**Table of minimum direct gap and mean nearest-neighbour distance for crystals of space group P3m1**

The table below gives the minimum direct gap and mean nearest-neighbour distance of 9 crystals of space group P3m1, as calculated with HSE06 in the unnamed plane-wave code. Calculations of this kind do not show whether all of these crystals can be made, and some of them exist only on paper.

<table>
<tr><th>crystal</th><th>minimum direct gap (eV)</th><th>mean nearest-neighbour distance (Å)</th></tr>
<tr><td>MgHfN2</td><td>4.44</td><td>2.074</td></tr>
<tr><td>AgGaS2</td><td>2.12</td><td>2.446</td></tr>
<tr><td>AlIn3P4</td><td>1.88</td><td>2.480</td></tr>
<tr><td>RbGaSbH</td><td>1.35</td><td>2.177</td></tr>
<tr><td>GaB2SbAs2</td><td>1.00</td><td>2.146</td></tr>
<tr><td>HgZnTe2</td><td>0.82</td><td>2.714</td></tr>
<tr><td>AlIn3Sb4</td><td>0.70</td><td>2.769</td></tr>
<tr><td>Ga6SbAs4P</td><td>0.39</td><td>2.458</td></tr>
<tr><td>LaZnAuSb2</td><td>0.20</td><td>2.794</td></tr>
</table>

A tendency can be seen for the mean nearest-neighbour distance to be smaller where the minimum direct gap is larger. An exception is seen with AgGaS2 and GaB2SbAs2: AgGaS2 has the larger minimum direct gap (2.12 eV against 1.00 eV), yet its mean nearest-neighbour distance (2.446 Å) is larger than that of GaB2SbAs2 (2.146 Å). The mean nearest-neighbour distance ranges from 2.074 Å for MgHfN2 to 2.794 Å for LaZnAuSb2.